## Calculated density and bulk modulus of crystals that contain germanium

This entry records calculated density and bulk modulus for 15 crystals that contain germanium. All values were obtained with GFN1-xTB as implemented in tblite.

| crystal | density (g/cm³) | bulk modulus (GPa) |
|---|---|---|
| Si3Ge (Fmm2) | 2.75 | 75.0 |
| Si5Ge2Sn (Pm) | 3.56 | 77.7 |
| SiGe (Pmna) | 3.63 | 78.6 |
| Si5Ge3SnC3 (Pm) | 4.14 | 104.3 |
| Si2Ge2Sn (Cm) | 4.32 | 74.1 |
| Si2Ge3Sn (P3m1) | 4.40 | 68.8 |
| Si4GeSn3 (P2) | 4.53 | 69.2 |
| Si4Ge6SnPb (C222) | 4.81 | 69.1 |
| Si3Ge6Sn5 (R3m) | 4.95 | 62.9 |
| Ge3C (P-6m2) | 5.06 | 74.9 |
| Ge7Sn (Pmn2_1) | 5.17 | 67.6 |
| Si2Ge5Sn5 (Cm) | 5.19 | 65.5 |
| Ge4Sn (R3m) | 5.26 | 66.1 |
| Ge7Sn5 (P3) | 5.56 | 65.2 |
| Ge5Sn7 (Pmm2) | 5.65 | 64.1 |

- Of the crystals in the table, Si5Ge3SnC3 has the highest bulk modulus (104.3 GPa) and Si3Ge6Sn5 the lowest (62.9 GPa).
- A higher density generally goes together with a lower bulk modulus in this table.
- The tendency does not hold for Ge3C and Si2Ge3Sn. Although the density of Ge3C is higher (5.06 g/cm³, compared with 4.40 g/cm³), its bulk modulus of 74.9 GPa is higher than the 68.8 GPa of Si2Ge3Sn.